**Band gaps of crystals that contain yttrium**

For 11 crystals that contain yttrium, the band gaps were calculated with r2SCAN using VASP, and the results are collected in the table. Before these calculations, the structures were relaxed with PBE. Unlike the other columns, the mean atomic mass did not come from the calculations. It followed directly from the formula. It should be kept in mind that calculations of this kind do not establish that every crystal here can be made. Some are known only on paper.

<table>
<tr><th>crystal</th><th>structure</th><th>band gap (eV)</th><th>mean atomic mass (u)</th></tr>
<tr><td>NaYF4</td><td>R-3m</td><td>7.46</td><td>31</td></tr>
<tr><td>Y2Sc3AlN6</td><td>P3m1</td><td>1.78</td><td>35</td></tr>
<tr><td>Y4Sc2GaInN8</td><td>Pm</td><td>1.16</td><td>46</td></tr>
<tr><td>YGaN2</td><td>P-4m2</td><td>0.77</td><td>47</td></tr>
<tr><td>YTiSi</td><td>P4/nmm</td><td>0.00</td><td>55</td></tr>
<tr><td>LaYO3</td><td>Pnma</td><td>5.02</td><td>55</td></tr>
<tr><td>LaYTa2O8</td><td>P2</td><td>4.41</td><td>60</td></tr>
<tr><td>LiYGa4</td><td>P-6m2</td><td>0.00</td><td>62</td></tr>
<tr><td>GdY2Fe9</td><td>R3m</td><td>0.00</td><td>70</td></tr>
<tr><td>Y2GaPb2As</td><td>Amm2</td><td>0.00</td><td>123</td></tr>
<tr><td>YAgPb</td><td>P-62m</td><td>0.00</td><td>135</td></tr>
</table>

A higher mean atomic mass tended to go with a smaller band gap in this set. Against this tendency, LaYTa2O8 had a higher mean atomic mass than YGaN2 (60 u against 47 u) but a band gap that was larger (4.41 eV against 0.77 eV).